The table below lists the maximum gap near the Fermi level and maximum shift of a host atom of 12 sulfur vacancies. All values were calculated with r2SCAN in the unnamed plane-wave code.

```
crystal     crystal structure                                                                                        defect  max. gap near the Fermi level (eV)  max. shift of a host atom (Å)
WMoS4                       –                                     S vacancy (next to 2 Mo and 1 W), sheet, cell of 35 atoms                               1.137                          0.088
NbReMoS6                    –                                    S vacancy (next to 1 Mo and 2 Re), sheet, cell of 26 atoms                               0.432                          0.089
CaLa2S4                 I-42d                                                                   S vacancy, cell of 27 atoms                               1.987                          0.165
NaLuSeS                I4_1md                                                                   S vacancy, cell of 31 atoms                               1.719                          0.201
MnS                      R-3m                                                                   S vacancy, cell of 27 atoms                               1.068                          0.398
ZnCd5S6                  P3m1                                                     S vacancy (site 3 of 6), cell of 47 atoms                               1.530                          0.471
Zn2CdHgS4                  Cm  S vacancy (next to 3 Cd and 1 Zn), +1% biaxial strain in the (10-10) plane, cell of 31 atoms                               1.471                          0.499
Zn2Cd2HgS5                R3m                                           S vacancy (next to 3 Cd and 1 Zn), cell of 29 atoms                               1.181                          0.513
MgZn3Se2S2               P3m1                                           S vacancy (next to 3 Mg and 1 Zn), cell of 31 atoms                               1.916                          0.609
TiS3                        –                                              S vacancy (3-fold site), sheet, cell of 31 atoms                               0.655                          0.985
Na6S5O                   P31m                                                     S vacancy (site 2 of 3), cell of 35 atoms                               1.638                          1.285
ScZrAgS4                 Imma                                     S vacancy (next to 1 Ag, 1 Sc and 2 Zr), cell of 27 atoms                               0.969                          1.841
```

The largest maximum gap near the Fermi level belongs to the S vacancy in CaLa2S4 (1.987 eV), and the smallest to the S vacancy in NbReMoS6 (0.432 eV). For this set of crystals, there is no clear link between the maximum gap near the Fermi level and the maximum shift of a host atom.